**Computed formation energy, density and volume per atom for crystals that contain oxygen**

The table lists the calculated formation energy, density and volume per atom of 12 crystals that contain oxygen. All values were obtained with MACE-MPA-0 in MACE.

\begin{tabular}{lrrrr}
\hline
crystal & structure & formation energy (eV/atom) & density (g/cm³) & volume per atom (Å³) \\
\hline
RbLaTiO4 & I4mm & -3.01 & 4.7 & 17.0 \\
GdGaO3 & cubic perovskite & -2.61 & 8.0 & 11.5 \\
SiO2 & Cm & -2.97 & 1.7 & 19.3 \\
KLaHfSnO6 & F-43m & -2.79 & 6.9 & 13.8 \\
Zr2GeSnO8 & Amm2 & -2.50 & 6.0 & 11.5 \\
RbScSiO4 & P6\_3 & -3.05 & 2.9 & 18.2 \\
RbO & zinc blende & -0.68 & 2.7 & 31.4 \\
Si3CO8 & P3m1 & -2.34 & 2.0 & 15.3 \\
Mg2TiGeO6 & P4/mmm & -2.23 & 4.1 & 10.8 \\
GeSn3O8 & Pmmm & -1.77 & 6.5 & 11.9 \\
Ca3SiO & Imma & -1.54 & 2.5 & 21.5 \\
BaCaTi2O6 & Amm2 & -3.24 & 4.8 & 12.7 \\
\hline
\end{tabular}

No clear relation between the formation energy and the density is apparent in this table. The formation energy is highest for RbO (-0.68 eV/atom) and lowest for BaCaTi2O6 (-3.24 eV/atom). Although the formation energies of RbLaTiO4 and SiO2 are almost equal, at -3.01 eV/atom and -2.97 eV/atom, their densities are clearly different, at 4.7 g/cm³ and 1.7 g/cm³.